Calculated values: product of resistivity and mean free path, Drude plasma energy and lattice parameter a of crystals of space group Pm-3m that contain nitrogen

Each of the 12 crystals of space group Pm-3m that contain nitrogen below is given with its product of resistivity and mean free path, Drude plasma energy and lattice parameter a. These were calculated with PBEsol in the unnamed plane-wave code.

```
crystal  resistivity × mean free path (×10⁻¹⁶ Ω m²)  Drude plasma energy (eV)   a (Å)
ZnNi3N                                        12.97                      3.56  3.7104
CdNi3N                                        14.05                      3.38  3.7972
V3CdN                                          8.31                      3.47  3.9632
Sc3AlN                                        19.04                      3.07  4.3709
Ga3InN                                        10.00                      5.96  4.3734
Sc3InN                                        19.87                      2.96  4.4157
YSc3N                                          8.36                      4.06  4.5770
Y3CuN                                         11.97                      3.25  4.6860
Ca3SiN                                        18.52                      2.85  4.7432
Ca3GeN                                        18.67                      2.86  4.7553
Y3CdN                                         27.02                      2.24  4.7688
Ca3SnN                                        18.57                      2.98  4.8422
```

The lattice parameter a is largest for Ca3SnN (4.8422 Å) and smallest for ZnNi3N (3.7104 Å). Crystals with a higher Drude plasma energy mostly have a smaller lattice parameter a. An exception is Ga3InN. It has a higher Drude plasma energy than CdNi3N (5.96 eV and 3.38 eV), yet a larger lattice parameter a (4.3734 Å and 3.7972 Å). Going down the group in Ca3SiN 4.7432 Å, Ca3GeN 4.7553 Å, Ca3SnN 4.8422 Å, the lattice parameter a rises at each step.